### Volume per atom and formation energy of crystals of space group Pm that contain oxygen

The table holds 10 crystals of space group Pm that contain oxygen. It lists their volume per atom and formation energy. SIESTA was used to compute these with PBE.

| crystal | volume per atom (Å³) | formation energy (eV/atom) |
|---|---|---|
| TiV4RuW2O20 | 15.5 | -2.19 |
| BaZr2PbO6 | 15.1 | -2.98 |
| TaNbSb2O10 | 14.6 | -1.89 |
| WSnO5 | 13.9 | -1.81 |
| ZrTi2Pb3O9 | 13.8 | -2.51 |
| HfTi2Pb3O9 | 13.6 | -2.53 |
| LuYSc2O6 | 13.6 | -3.68 |
| TaNbP2O10 | 13.4 | -2.18 |
| BaSrTi2O6 | 12.8 | -3.35 |
| Zn3CuO4 | 12.2 | -1.20 |

The largest volume per atom belongs to TiV4RuW2O20, with 15.5 Å³. The smallest belongs to Zn3CuO4, with 12.2 Å³. The formation energy does not follow the volume per atom in any clear way here.